Below are the calculated distance to the site's neighbours and substitution energy of 13 indium-doped crystals. All values come from PBE calculations in CP2K 2026.2.

```
crystal,crystal structure,defect,mean distance to neighbours (Å),substitution energy (eV)
Si3Ge3N8,Pm,"In-doped, cell of 28 atoms",2.047,3.071
MgZnO2,P4/mmm,"In-doped, +3% biaxial strain in the (001) plane, cell of 32 atoms",2.235,1.489
KLaTi2O6,Amm2,"In-doped, cell of 30 atoms",2.165,6.851
ReMoTe2S2,Imm2,"In-doped, cell of 24 atoms",2.684,1.126
SnO2,Pa-3,"In-doped, cell of 24 atoms",2.204,1.464
BiSbTe3,–,"In-doped, sheet, cell of 20 atoms",3.074,-0.050
SiGe4Sn3,P3m1,"In-doped, cell of 32 atoms",2.683,-0.143
SiGe5,R3,"In-doped, cell of 24 atoms",2.623,0.499
ZnHg2Te3,C2,"In-doped, cell of 24 atoms",2.940,0.143
YF3,ReO3 type,"In-doped, cell of 32 atoms",2.138,6.649
Ge,P6_3/mmc,"In-doped, cell of 36 atoms",2.622,0.652
Si3Ge4Sn,R3m,"In-doped, cell of 32 atoms",2.600,0.102
KHgSb,P-6m2,"In-doped, cell of 24 atoms",2.854,0.452
```

Crystals with a higher substitution energy mostly have a smaller distance to the site's neighbours. In-doped ReMoTe2S2 does not follow this tendency: its substitution energy is higher than that of In-doped Si3Ge4Sn (1.126 eV compared with 0.102 eV), yet its distance to the site's neighbours is larger (2.684 Å compared with 2.600 Å). Averaged over the 3 crystals that contain tellurium, the distance to the site's neighbours is 2.899 Å, compared with 2.417 Å for the rest. The largest distance to the site's neighbours belongs to In-doped BiSbTe3 (3.074 Å). The smallest belongs to In-doped Si3Ge3N8 (2.047 Å). The defects are neutral, and their energies refer to atoms exchanged with the pure elements.